### Formation energy and effective hole mass for a set of crystals that contain aluminium

This table holds 6 crystals that contain aluminium. The formation energy and effective hole mass shown for each were calculated with PBEsol in the unnamed code.

```
crystal          formation energy (eV/atom)  hole mass (mₑ)
ScAlO3 (R-3c)                       -3.2672             0.9
CaZrAl2O6 (R32)                     -3.1481             1.0
BaZrAl2O6 (R32)                     -2.9785             1.0
BaHfAl2O6 (R32)                     -2.9648             1.0
BaTiAl2O6 (R32)                     -2.7789             1.0
ZrAl2PbO6 (R32)                     -2.6174             1.2
```

Of all entries, ZrAl2PbO6 has the highest formation energy, at -2.6174 eV/atom, and ScAlO3 the lowest, at -3.2672 eV/atom. Crystals with a larger effective hole mass mostly have a higher formation energy as well. Moving one element down its group gives BaTiAl2O6 -2.7789 eV/atom, BaZrAl2O6 -2.9785 eV/atom, BaHfAl2O6 -2.9648 eV/atom. The formation energy follows no steady trend here.